# Table of lattice parameter a, Young's modulus, Poisson's ratio and elastic constant C33 for crystals of space group P6_3/mmc

Each row of the table is one of 12 crystals of space group P6_3/mmc. The columns give the lattice parameter a, Young's modulus, Poisson's ratio and elastic constant C33. All entries were obtained with LDA in VASP.

```
crystal   a (Å)  Young's modulus (GPa)  Poisson's ratio  C33 (GPa)
ScInSe3  4.2730                  42.62             0.39      127.5
BaAgAs   4.5168                  87.32             0.25       71.2
CaAgAs   4.3769                  92.24             0.27       72.5
SrAgAs   4.4446                  95.22             0.25       72.4
MoSe2    3.2521                  97.36             0.20       53.7
InCuO2   3.2768                 106.65             0.38      371.3
MoS2     3.1253                 109.66             0.20       55.5
WS2      3.1300                 115.29             0.19       53.8
CuScO2   3.1739                 129.97             0.37      425.6
AlCuO2   2.8246                 228.83             0.31      635.2
NaTaO2   2.9192                 299.38             0.22      276.5
LiTaO2   2.8688                 299.61             0.23      270.8
```

Where the Poisson's ratio is higher, the elastic constant C33 is mostly higher too. ScInSe3 does not fit this pattern when set beside AlCuO2. Its Poisson's ratio is higher, 0.39 against 0.31. Its elastic constant C33 is lower, 127.5 GPa against 635.2 GPa.